Lattice parameter a and lattice parameter b for a set of crystals of space group C222 that contain phosphorus

Listed here are 6 crystals of space group C222 that contain phosphorus together with their lattice parameter a and lattice parameter b. The calculations used PET-MAD-S 1.6 as implemented in UPET 0.3.1.

```
crystal       a (Å)   b (Å)
In3SbP2      6.1000  18.277
In6AsP5      5.9327  17.803
In3AsP2      5.9668  17.901
Al3AsP2      5.5452  16.625
In3As2P      6.0416  18.100
Ga2In4As4PN  5.7312  17.237
```

Lattice parameter a ranges from 5.5452 Å for Al3AsP2 up to 6.1000 Å for In3SbP2. The order by lattice parameter a and the order by lattice parameter b match without exception.